# Table: electron–phonon coupling constant, mean nearest-neighbour distance, c-axis phonon-limited resistivity at 300 K and product of resistivity and mean free path of crystals of space group P-6m2

The table lists electron–phonon coupling constant, mean nearest-neighbour distance, c-axis phonon-limited resistivity at 300 K and product of resistivity and mean free path for 8 crystals of space group P-6m2. All values were calculated with PBEsol in the unnamed code.

| crystal | electron–phonon coupling λ | mean nearest-neighbour distance (Å) | c-axis phonon-limited resistivity at 300 K (μΩ cm) | resistivity × mean free path (×10⁻¹⁶ Ω m²) |
|---|---|---|---|---|
| V2CN | 0.453 | 1.96 | 6.9 | 7.9 |
| ZrHfN2 | 0.346 | 2.26 | 7.7 | 13.2 |
| PtRh3 | 0.523 | 2.67 | 10.4 | 4.2 |
| NiRu5 | 0.428 | 2.58 | 13.6 | 5.5 |
| PtRu5 | 0.444 | 2.61 | 14.4 | 5.5 |
| PtIr3 | 0.705 | 2.70 | 14.7 | 4.4 |
| TaNb2CN2 | 0.281 | 2.21 | 79.5 | 13.5 |
| Mo2P3 | 0.208 | 2.31 | 82.0 | 27.4 |

Crystals with a larger product of resistivity and mean free path mostly have a smaller mean nearest-neighbour distance. Compare Mo2P3 with V2CN. Mo2P3 has the larger product of resistivity and mean free path: 27.4 ×10⁻¹⁶ Ω m² against 7.9 ×10⁻¹⁶ Ω m². Its mean nearest-neighbour distance is larger, though: 2.31 Å against 1.96 Å. The largest mean nearest-neighbour distance in the table belongs to PtIr3. The smallest belongs to V2CN.